**Mean nearest-neighbour distance and formation energy of crystals of space group I4_1md that contain oxygen: calculated values**

For 10 crystals of space group I4_1md that contain oxygen, I calculated the mean nearest-neighbour distance and formation energy with MACE-MPA-0 in MACE. The results are in the table below. The mean atomic mass follows from the formula alone and was not calculated.

```
crystal  mean nearest-neighbour distance (Å)  mean atomic mass (u)  formation energy (eV/atom)
TaRhO4                                1.9871                 57.98                       -2.10
HfTiO4                                1.9829                 48.39                       -3.42
TiSnO4                                1.9825                 38.43                       -2.46
GePbO4                                1.9444                 57.30                       -1.30
GeSnO4                                1.9313                 42.56                       -1.76
TaAlO4                                1.9238                 45.32                       -3.07
TiGeO4                                1.9144                 30.75                       -2.46
SiPbO4                                1.8261                 49.88                       -1.70
TiSiO4                                1.8062                 23.32                       -2.92
SiGeO4                                1.7967                 27.45                       -2.27
```

The mean nearest-neighbour distance ranges from 1.7967 Å for SiGeO4 to 1.9871 Å for TaRhO4. The mean nearest-neighbour distance and the mean atomic mass tend to rise together: crystals with a larger mean nearest-neighbour distance mostly show a higher mean atomic mass. This does not hold for TiSnO4 and SiPbO4. The mean nearest-neighbour distance of TiSnO4 is larger, at 1.9825 Å against 1.8261 Å, but its mean atomic mass is lower, at 38.43 u against 49.88 u. Likewise, HfTiO4 has a larger mean nearest-neighbour distance than GePbO4, at 1.9829 Å against 1.9444 Å, but a lower mean atomic mass, at 48.39 u against 57.30 u. For TaRhO4 and TiSnO4, the mean nearest-neighbour distance hardly differs (1.9871 Å against 1.9825 Å), while the mean atomic mass differs clearly (57.98 u against 38.43 u).